Net spin moment per atom outside the frozen 4f shells, volume per atom and formation energy for a set of crystals that contain arsenic

Calculations with PBE, performed in VASP, yield the net spin moment per atom outside the frozen 4f shells, volume per atom and formation energy of the 6 crystals that contain arsenic listed below.

| crystal | net moment per atom, without frozen 4f (μB) | volume per atom (Å³) | formation energy (eV/atom) |
|---|---|---|---|
| Er2NiAs2 (P6_3/mmc) | 0.0 | 20.27 | -1.225 |
| NdNiAs (P6_3/mmc) | 0.0 | 19.80 | -1.032 |
| HoCo2As2 (P4/nmm) | 0.1 | 15.63 | -0.708 |
| ErMnAs3 (Pbcm) | 0.5 | 18.60 | -0.665 |
| Nd2Co12As3P4 (P-6) | 0.3 | 13.03 | -0.608 |
| NdCo8As2 (C2/m) | 0.9 | 13.45 | -0.181 |

Of all crystals listed, NdCo8As2 has the highest formation energy (-0.181 eV/atom) and Er2NiAs2 the lowest (-1.225 eV/atom). A larger net spin moment per atom outside the frozen 4f shells goes, as a rule, with a higher formation energy. The tendency does not hold for ErMnAs3 and Nd2Co12As3P4. With a net spin moment per atom outside the frozen 4f shells of 0.5 μB, ErMnAs3 exceeds Nd2Co12As3P4 (0.3 μB), but the formation energy of ErMnAs3, -0.665 eV/atom, is lower than that of Nd2Co12As3P4, -0.608 eV/atom. The 3 crystals that contain cobalt have a mean formation energy of -0.499 eV/atom. For the remaining crystals the mean is -0.974 eV/atom.